# Crystals of space group P4mm: mean nearest-neighbour distance and density

We calculated the mean nearest-neighbour distance and density of 8 crystals of space group P4mm with PET-MAD-S 1.6, using UPET 0.3.1. The results are listed below. The mean atomic mass is not a calculated result. It follows directly from the formula.

```
crystal    mean nearest-neighbour distance (Å)  mean atomic mass (u)  density (g/cm³)
In5CuAgSn                                 2.98                   108              8.0
Cs2Ca2AsP                                 3.19                    75              3.5
YPd3Ge                                    2.52                    96              8.6
TiTaZnPt                                  2.74                   122             12.7
ZrTaZnPt                                  2.77                   133             12.7
W3MoO12                                   1.81                    52              6.2
HfTaZnPt                                  2.79                   155             15.1
Sc2AlGaN4                                 2.04                    30              5.0
```

The density ranges from 3.5 g/cm³ for Cs2Ca2AsP to 15.1 g/cm³ for HfTaZnPt. There is a tendency for the density to be higher when the mean atomic mass is higher.

In5CuAgSn and YPd3Ge go against this tendency. In5CuAgSn has the higher mean atomic mass (108 u against 96 u), yet its density is lower: 8.0 g/cm³ against 8.6 g/cm³. In5CuAgSn is less dense than YPd3Ge even though its atoms are heavier. The reason is the room its atoms take up, with a volume per atom of 22.434 Å³ against 18.475 Å³. Averaged over the 3 crystals that contain platinum, the density is 13.5 g/cm³. For the rest it is 6.3 g/cm³.